Listed below are 11 films with (10-10) faces together with their surface energy, mean nearest-neighbour distance and work function, as obtained from calculations with r2SCAN in VASP 6.6.1.

```
crystal          crystal structure    film  surface energy (J/m²)  mean nearest-neighbour distance (Å)  work function (eV)
NbW2(10-10)              CdI2 type   3.9 Å                   3.44                                2.497                4.37
HfTiN2(10-10)                P-3m1   6.2 Å                   2.72                                2.034                4.02
RhB(10-10)               NiAs type   8.7 Å                   2.56                                2.086                4.29
Hf(10-10)                      hcp  10.9 Å                   2.10                                3.101                3.89
InAgO2(10-10)                 R-3m   4.7 Å                   1.70                                2.049                5.58
YMgTl(10-10)                 P-62m  12.9 Å                   1.26                                3.006                3.40
Mg2Sc(10-10)              P6_3/mmc  11.1 Å                   0.92                                3.161                3.52
Na3P(10-10)               P6_3/mmc   8.5 Å                   0.86                                2.694                3.02
SrAg4Sb2(10-10)               R-3m   4.1 Å                   0.77                                2.806                3.73
Mg2Pb(10-10)             CdI2 type   5.9 Å                   0.52                                2.958                3.48
Sr(10-10)                      hcp  14.5 Å                   0.39                                4.223                2.55
```

The crystals InAgO2(10-10) and Sr(10-10) mark the two ends of the range in work function, with 5.58 eV and 2.55 eV, respectively. In general, the surface energy is higher where the work function is larger. Against this tendency, InAgO2(10-10) has a larger work function than HfTiN2(10-10) (5.58 eV and 4.02 eV) but a lower surface energy (1.70 J/m² and 2.72 J/m²).